Results for crystals that contain iodine, mean nearest-neighbour distance and formation energy

For 13 crystals that contain iodine, mean nearest-neighbour distance and formation energy were computed with PBE+D3(BJ), using VASP 6.6.1, and are collected below. For reference, the mean atomic mass is read off the formula rather than calculated.

```
crystal	structure	mean nearest-neighbour distance (Å)	formation energy (eV/atom)	mean atomic mass (u)
SbI3F8	P-1	2.01	-1.701	55
P5I2	R-3m	2.54	0.151	58
Ca4CI4	I4/mmm	2.90	-1.184	76
AsSI	Pnma	2.51	-0.365	78
GaCuIBr3	Cm	2.58	-0.670	83
Cd2PI	P3m1	2.61	-0.263	96
Sb2SeSI2	Pmc2_1	2.76	-0.505	101
Ru2I3Br3	Amm2	2.58	-0.448	103
GaCuI4	P2/m	2.81	-0.537	107
BiSbS2I2	Pmc2_1	2.77	-0.589	108
AlPd3Bi2I2	I-4m2	2.83	-0.395	127
LaI3	R-3	3.16	-1.817	130
TaSbI	P-6m2	2.85	-0.028	143
```

The largest mean nearest-neighbour distance in the table belongs to LaI3 (3.16 Å), the smallest mean nearest-neighbour distance to SbI3F8 (2.01 Å). As a rule, though with exceptions, the mean atomic mass is higher in crystals whose mean nearest-neighbour distance is larger. Not every pair follows the tendency. The mean nearest-neighbour distance of Ca4CI4 is larger than that of Ru2I3Br3 (2.90 Å versus 2.58 Å), while its mean atomic mass of 76 u is lower than the 103 u of Ru2I3Br3. With almost equal mean nearest-neighbour distance, 2.54 Å for P5I2 and 2.58 Å for Ru2I3Br3, the two still end up far apart in mean atomic mass, at 58 u and 103 u.